Computed density and volume per atom of crystals that contain hafnium

This table collects calculated values of density and volume per atom for 14 crystals that contain hafnium. The calculations used PET-MAD-S 1.6+D3(BJ) as implemented in UPET. The column of mean atomic masses is taken from the formulas rather than computed.

| crystal | density (g/cm³) | volume per atom (Å³) | mean atomic mass (u) |
|---|---|---|---|
| ZrHf4S10 (C2/m) | 5.6 | 22.43 | 75.05 |
| ZrHfSe2O2 (Pmm2) | 6.5 | 19.72 | 76.61 |
| HfNCl (Pmmn) | 6.6 | 19.17 | 75.98 |
| ZrHfNi2Sn2 (R3m) | 9.3 | 18.53 | 104.09 |
| ZrHfSi2S2 (Imma) | 6.5 | 16.56 | 65.00 |
| HfSO (P2_13) | 8.3 | 15.08 | 75.52 |
| SrHfO3 (I4/mcm) | 7.7 | 13.54 | 62.82 |
| HfTi3O8 (Cm) | 5.0 | 12.49 | 37.51 |
| HfSnO4 (P-42_1m) | 8.2 | 12.24 | 60.20 |
| Zr2HfTiO8 (Cmm2) | 6.2 | 12.06 | 44.73 |
| HfSiO4 (I-4m2) | 6.7 | 11.21 | 45.10 |
| Zr3HfO8 (Amm2) | 7.2 | 11.15 | 48.35 |
| Hf3TiO8 (P-4m2) | 9.2 | 10.73 | 59.28 |
| HfSi2SnO8 (Immm) | 6.7 | 9.93 | 40.11 |

As a rule, a higher mean atomic mass goes with a larger volume per atom, though the rule need not hold for every pair. One exception is Hf3TiO8. Its mean atomic mass of 59.28 u exceeds the 37.51 u of HfTi3O8, but its volume per atom (10.73 Å³) is smaller than that of HfTi3O8 (12.49 Å³).

The comparison of ZrHfNi2Sn2 and ZrHf4S10 likewise runs against the tendency. ZrHfNi2Sn2 has a mean atomic mass of 104.09 u, which is higher than the 75.05 u of ZrHf4S10. Its volume per atom of 18.53 Å³ is nevertheless smaller than the 22.43 Å³ of ZrHf4S10. Of the crystals in the table, 10 contain oxygen. Their volume per atom averages 12.81 Å³, against 19.17 Å³ for the others. With a mean atomic mass of 75.05 u, ZrHf4S10 is close to HfSO at 75.52 u. Its volume per atom of 22.43 Å³, however, lies well apart from the 15.08 Å³ of HfSO.